## Crystals that contain hafnium: minimum direct gaps

For 14 crystals that contain hafnium, the minimum direct gaps were calculated with LDA using SIESTA 5.4.2, and the results are collected below. Before these calculations, all structures had been relaxed with PBE. The column for the mean atomic mass is taken from the formula rather than from the calculations.

| crystal | mean atomic mass (u) | minimum direct gap (eV) |
|---|---|---|
| Sr2HfPbO6 (P4/mmm) | 66 | 0.774 |
| HfTiSi2C4 (P3m1) | 41 | 0.978 |
| HfAl2PbO6 (P-3m1) | 54 | 1.550 |
| Sr2HfTiO6 (Fm-3m) | 50 | 2.351 |
| HfTiSi2O8 (I-4m2) | 34 | 2.557 |
| HfCdO3 (C2/m) | 68 | 2.593 |
| Hf3TiO8 (Pmm2) | 59 | 2.763 |
| Sr2HfTiO6 (Amm2) | 50 | 3.110 |
| Ba7CaHf8O24 (Pm-3m) | 70 | 3.362 |
| ZrHf3O8 (Cmmm) | 63 | 3.499 |
| HfO2 (fluorite) | 70 | 3.614 |
| Zr3HfO8 (Amm2) | 48 | 4.067 |
| HfO2 (P4_2/nmc) | 70 | 4.569 |
| HfSiO4 (I4_1/amd) | 45 | 5.313 |

No clear link between the mean atomic mass and the minimum direct gap shows up in these results. The largest minimum direct gap belongs to HfSiO4, and the smallest to Sr2HfPbO6.